For 12 crystals of two elements, the elastic constant C12, longitudinal speed of sound and Poisson's ratio were calculated with RPBE, using VASP, and are summarised in the table.

| crystal | structure | C12 (GPa) | longitudinal speed of sound (km/s) | Poisson's ratio |
|---|---|---|---|---|
| RuGe | CsCl type | 115 | 5.365 | 0.35 |
| RuSi | CsCl type | 131 | 6.801 | 0.32 |
| YS | rock salt | 25 | 5.532 | 0.30 |
| TiRu | CsCl type | 109 | 6.427 | 0.28 |
| SnO2 | rutile | 122 | 6.397 | 0.28 |
| AlRu | CsCl type | 141 | 6.593 | 0.27 |
| TiO2 | rutile | 145 | 9.036 | 0.26 |
| InP | zinc blende | 41 | 4.624 | 0.26 |
| InSb | zinc blende | 24 | 3.316 | 0.26 |
| NbP | I4_1md | 144 | 7.122 | 0.26 |
| PbTe | rock salt | 6 | 2.920 | 0.24 |
| GaAs | zinc blende | 33 | 4.548 | 0.21 |

The elastic constant C12 and the longitudinal speed of sound tend to rise together, with a higher elastic constant C12 usually accompanied by a higher longitudinal speed of sound. The tendency does not hold for InP compared with YS. With elastic constant C12 values of 41 GPa and 25 GPa, their longitudinal speeds of sound are 4.624 km/s and 5.532 km/s, so the longitudinal speed of sound of InP is lower.